Calculated outward shift of the neighbours and maximum shift of a host atom of point defects in crystals that contain sulfur

Collected here are the outward shift of the neighbours and maximum shift of a host atom of 19 point defects in crystals that contain sulfur, as obtained from Stillinger-Weber calculations in LAMMPS.

| crystal | crystal structure | defect | mean outward shift of neighbours (Å) | max. shift of a host atom (Å) |
|---|---|---|---|---|
| ZnHgS2 | P3m1 | Hg-on-Zn antisite (site 2 of 3), cell of 36 atoms | 0.14 | 0.2 |
| ZnHgSeS | P3m1 | Se-on-S antisite, cell of 36 atoms | 0.07 | 0.1 |
| ZnCdSeS | Pmm2 | Zn vacancy, cell of 31 atoms | 0.06 | 0.1 |
| Zn3CdTe2SeS | Cm | Se-on-Cd antisite, cell of 32 atoms | 0.04 | 0.1 |
| Cd4Se3S | P3m1 | Cd vacancy (site 3 of 4), cell of 31 atoms | −0.01 | 0.0 |
| Cd2SeS | P3m1 | Se vacancy, cell of 35 atoms | −0.04 | 0.1 |
| Cd6TeSe2S3 | Cm | S-on-Se antisite (site 2 of 2), cell of 36 atoms | −0.06 | 0.1 |
| Cd6Se5S | R3 | S-on-Se antisite (site 2 of 3), cell of 24 atoms | −0.06 | 0.1 |
| Zn3TeSeS | P3m1 | Zn-on-Te antisite, cell of 24 atoms | −0.07 | 0.1 |
| Zn3CdSe2S2 | Cmm2 | Zn-on-Cd antisite, cell of 32 atoms | −0.11 | 0.1 |
| Zn3Hg2SeS4 | R3m | Zn-on-Hg antisite (next to 4 S), cell of 30 atoms | −0.14 | 0.2 |
| Zn3Se2S | P3m1 | Zn vacancy (next to 1 S and 3 Se), cell of 23 atoms | −0.23 | 0.3 |
| Zn2CdHgS4 | R3m | Cd vacancy, cell of 31 atoms | −0.26 | 0.4 |
| ZnCd4Te3S2 | R3m | Cd vacancy (next to 1 S and 3 Te), cell of 29 atoms | −0.31 | 0.4 |
| ZnS | P6_3mc | Zn vacancy (site 2 of 2), cell of 31 atoms | −0.32 | 0.3 |
| Zn3Cd2S5 | R3m | Zn vacancy (site 1 of 3), cell of 29 atoms | −0.33 | 0.3 |
| Zn2SeS | P3m1 | Zn vacancy (site 6 of 6), cell of 35 atoms | −0.35 | 0.4 |
| Cd2TeS | P3m1 | S vacancy, −0.75% biaxial strain in the (0001) plane, cell of 35 atoms | −0.37 | 1.6 |
| Cd5Te4S | R3m | Cd vacancy (site 4 of 5), cell of 29 atoms | −0.54 | 0.6 |

Where the outward shift of the neighbours is larger, the maximum shift of a host atom is mostly smaller. Compared with the Se vacancy in Cd2SeS, the Hg-on-Zn antisite in ZnHgS2 has the larger outward shift of the neighbours (0.14 Å against −0.04 Å). Even so, its maximum shift of a host atom is larger: 0.2 Å against 0.1 Å. With 0.14 Å, the Hg-on-Zn antisite in ZnHgS2 shows the largest outward shift of the neighbours of the set, whereas the Cd vacancy in Cd5Te4S, at −0.54 Å, shows the smallest outward shift of the neighbours. A mean outward shift of the neighbours of −0.07 Å is found for the 12 crystals that contain selenium, compared with −0.28 Å for the others.